# Crystals of space group Cmm2, calculated minimum direct gaps

The minimum direct gaps of 7 crystals of space group Cmm2 in this table come from HSE06@PBE calculations in GPAW 26.7.0. The structures used here are rev-vdW-DF2 relaxations. The mean atomic mass is not a calculated result. It follows from the formula.

| crystal | mean atomic mass (u) | minimum direct gap (eV) |
|---|---|---|
| CdPb5S6 | 111.73 | 1.062 |
| CdSn5S6 | 74.86 | 0.752 |
| Ga7InN8 | 44.68 | 2.045 |
| InBN2 | 38.41 | 1.100 |
| Mg5CdS6 | 35.52 | 1.493 |
| InB7N8 | 18.91 | 4.120 |
| AlBN2 | 16.45 | 3.604 |

Of all crystals here, InB7N8 has the largest minimum direct gap and CdSn5S6 the smallest. Crystals with a larger minimum direct gap mostly have a lower mean atomic mass. CdPb5S6 does not fit this trend. Its minimum direct gap is larger than that of CdSn5S6 (1.062 eV against 0.752 eV), yet its mean atomic mass is higher (111.73 u against 74.86 u).